## Young's modulus, Poisson's ratio and volume per atom for a set of crystals that contain tungsten

This table covers 12 crystals that contain tungsten. Its columns show the Young's modulus, Poisson's ratio and volume per atom. Each value is the result of a calculation with PET-OMat-S, done in UPET.

```
crystal,Young's modulus (GPa),Poisson's ratio,volume per atom (Å³)
TaWCN (Pmm2),603.2,0.22,10.83
NbAlRhW (P4mm),47.2,0.46,15.83
NbW2CN2 (Cm),350.6,0.31,11.34
ZnWSe4 (Pnc2),65.4,0.30,22.09
W2MoSi6 (Immm),382.8,0.20,13.65
ZrW (Cmmm),68.3,0.43,18.61
Nb3Co6PtW3 (Cm),266.7,0.30,13.74
TiCo4Ir2W (Amm2),338.0,0.27,12.71
WSiN2 (P3m1),393.5,0.26,10.56
Nb5WSi4 (P4/mmm),68.5,0.43,16.11
Ta2NbWMo2 (Cmm2),172.7,0.37,16.97
WSiGe2O8 (C2),33.1,-0.03,17.33
```

The volume per atom ranges from 10.56 Å³ for WSiN2 up to 22.09 Å³ for ZnWSe4. In most cases, the crystal with the larger volume per atom has the lower Young's modulus. ZnWSe4 and WSiGe2O8 go against the trend. The volume per atom is 22.09 Å³ for ZnWSe4 and 17.33 Å³ for WSiGe2O8. But the Young's modulus is 65.4 GPa for ZnWSe4 and 33.1 GPa for WSiGe2O8, so it is higher for ZnWSe4. Group the crystals by whether they contain nitrogen. The 3 that do have a mean volume per atom of 10.91 Å³. The others have 16.34 Å³.